In the table below are the elastic constant C44, density and elastic constant C33 of 12 crystals that contain scandium. These values were not taken from elsewhere but calculated by us with PBE+D3(BJ) in VASP. It should be kept in mind that these calculations say nothing about whether every crystal listed can be synthesised, and some are known only from theory.

| crystal | C44 (GPa) | density (g/cm³) | C33 (GPa) |
|---|---|---|---|
| Sc2Te3 (R-3m) | 18 | 5.52 | 55 |
| ScInO3 (P3m1) | 29 | 5.30 | 81 |
| ScI3 (P-31m) | 5 | 4.78 | 22 |
| Sc2Zn2S5 (P-3m1) | 19 | 3.80 | 80 |
| Sc2TeSe2 (R3m) | 16 | 5.06 | 56 |
| ScBiTe2S (R3m) | 33 | 6.55 | 70 |
| LaScTe3 (P3m1) | 2 | 4.97 | 34 |
| LuScBr2O2 (P4mm) | 5 | 6.14 | 32 |
| ScAsTe2Se (R3m) | 47 | 5.90 | 83 |
| ScGaO3 (P3m1) | 38 | 4.56 | 69 |
| ScInSe3 (P3m1) | 12 | 5.03 | 52 |
| Sc2Te2ICl (P3m1) | 10 | 4.75 | 30 |

Among these crystals, ScAsTe2Se has the highest elastic constant C33, at 83 GPa, while ScI3 has the lowest, at 22 GPa. Looking across the table, the elastic constant C33 and the elastic constant C44 mostly move together, so that a higher elastic constant C33 usually comes with a higher elastic constant C44. This tendency does not hold everywhere. ScInO3 has a higher elastic constant C33 than ScGaO3 (81 GPa against 69 GPa), yet its elastic constant C44 of 29 GPa is lower than the 38 GPa of ScGaO3.